# Calculated distance to the site's neighbours, change in volume per atom and maximum gap near the Fermi level for bromine-doped crystals

Here we have 15 bromine-doped crystals, and the table gives their distance to the site's neighbours, change in volume per atom and maximum gap near the Fermi level as we calculate them with r2SCAN in the unnamed plane-wave code.

```
crystal    crystal structure                      defect  mean distance to neighbours (Å)  change in volume (%)  max. gap near the Fermi level (eV)
C                    diamond  Br-doped, cell of 54 atoms                           1.9452                 5.220                               2.198
NiO                rock salt  Br-doped, cell of 32 atoms                           2.3174                 5.441                               0.346
SrTiO3      cubic perovskite  Br-doped, cell of 40 atoms                           2.3320                 4.837                               2.142
TiO2                I4_1/amd  Br-doped, cell of 30 atoms                           2.4748                 4.520                               2.473
BaTiO3                   R3m  Br-doped, cell of 35 atoms                           2.4870                 5.148                               2.587
BeTe             zinc blende  Br-doped, cell of 54 atoms                           2.5612                -0.352                               2.231
NaCrS2                  R-3m  Br-doped, cell of 28 atoms                           2.7406                 2.316                               1.357
AlAs             zinc blende  Br-doped, cell of 54 atoms                           2.7504                 0.527                               1.820
Sc2S3                   Fddd  Br-doped, cell of 40 atoms                           2.8064                 0.217                               1.438
ZnAg2SnS4              I-42m  Br-doped, cell of 32 atoms                           2.8125                 1.858                               0.249
ZnTe                  P6_422  Br-doped, cell of 24 atoms                           2.8739                 0.474                               1.041
MgZnSe2                 R-3m  Br-doped, cell of 52 atoms                           2.8910                 0.774                               0.941
Ge4Te3S                   Cm  Br-doped, cell of 32 atoms                           2.9484                 0.939                               0.389
Cd4Te3S                 Pmm2  Br-doped, cell of 32 atoms                           2.9490                 2.595                               0.942
Pb4TeS3                 Amm2  Br-doped, cell of 32 atoms                           3.2197                -0.366                               0.764
```

The distance to the site's neighbours runs from 1.9452 Å for Br-doped C up to 3.2197 Å for Br-doped Pb4TeS3. When the distance to the site's neighbours goes up, the change in volume per atom mostly goes down. Take Br-doped Cd4Te3S and Br-doped BeTe. The distance to the site's neighbours of Br-doped Cd4Te3S is larger, 2.9490 Å against 2.5612 Å, but its change in volume per atom, 2.595 %, is larger than that of Br-doped BeTe, -0.352 %. If we split the table, the 6 crystals that contain sulfur average 2.9128 Å in distance to the site's neighbours, while the rest average 2.5148 Å.